# Mean nearest-neighbour distance and minimum direct gap of crystals that contain selenium

For 13 crystals that contain selenium, the mean nearest-neighbour distance and minimum direct gap were calculated with PBEsol using VASP 6.6.1 and are given below. The mean atomic mass follows from the composition and is therefore not a calculated result.

| crystal | structure | mean nearest-neighbour distance (Å) | minimum direct gap (eV) | mean atomic mass (u) |
|---|---|---|---|---|
| SeO2 | P2_12_12_1 | 1.70 | 3.3 | 37.0 |
| Ca4TeSe3 | Cm | 2.84 | 2.5 | 65.6 |
| Zn3SeS2 | R3m | 2.34 | 1.5 | 56.5 |
| Mg4Te3Se | P-6m2 | 2.89 | 1.5 | 69.9 |
| CsHfCu3Se4 | P-43m | 2.57 | 1.2 | 90.9 |
| SrSe | CsCl type | 3.26 | 1.2 | 83.3 |
| PbSe | zinc blende | 2.94 | 1.1 | 143.1 |
| La3Se4Br | C2/m | 2.88 | 0.7 | 101.6 |
| Zn3CdTeSeS2 | Cm | 2.41 | 0.4 | 72.4 |
| Pb2TeSe | P4mm | 3.02 | 0.4 | 155.2 |
| Ge6TeSe5 | Cm | 2.67 | 0.3 | 79.9 |
| ZnBe3SeO3 | Pm | 1.73 | 0.3 | 27.4 |
| Pb5TeSe4 | C2/m | 3.05 | 0.3 | 147.9 |

In most cases, the mean nearest-neighbour distance is larger where the mean atomic mass is higher. The tendency is not followed by CsHfCu3Se4 and Mg4Te3Se. Although the mean atomic mass of CsHfCu3Se4 is higher (90.9 u against 69.9 u), its mean nearest-neighbour distance is smaller than that of Mg4Te3Se (2.57 Å against 2.89 Å). Likewise, PbSe is found to have a higher mean atomic mass than SrSe, 143.1 u as opposed to 83.3 u, while its mean nearest-neighbour distance is nevertheless smaller, with 2.94 Å for PbSe and 3.26 Å for SrSe. The mean nearest-neighbour distance ranges from 1.70 Å for SeO2 to 3.26 Å for SrSe.